### The band gap and maximum atomic spin moment of crystals of space group R3m that contain oxygen from calculation

I ran PBE+U calculations in GPAW for 8 crystals of space group R3m that contain oxygen, and the table gives their band gap and maximum atomic spin moment. The crystal structures used here had been relaxed beforehand with PBE. The mean atomic mass is fixed by the formula of each crystal, so it is not an output of the calculations.

| crystal | mean atomic mass (u) | band gap (eV) | max. spin moment of an atom (μB) |
|---|---|---|---|
| MgFe4NiO8 | 31 | 1.66 | 4.19 |
| CaMgFe4O8 | 30 | 1.20 | 4.10 |
| CaCdFe4O8 | 36 | 1.09 | 4.10 |
| CaZnFe4O8 | 33 | 0.98 | 4.09 |
| CaFe4HgO8 | 42 | 0.61 | 4.09 |
| CaFe4CuO8 | 32 | 0.00 | 4.02 |
| Li2FeCo3O8 | 27 | 0.00 | 4.01 |
| Li2MnCo3O8 | 27 | 0.00 | 3.80 |

The band gap and the maximum atomic spin moment tend to move together in this set: crystals with a larger band gap usually have a larger maximum atomic spin moment. In this set, MgFe4NiO8 has the largest maximum atomic spin moment and Li2MnCo3O8 the smallest maximum atomic spin moment, with values of 4.19 μB and 3.80 μB.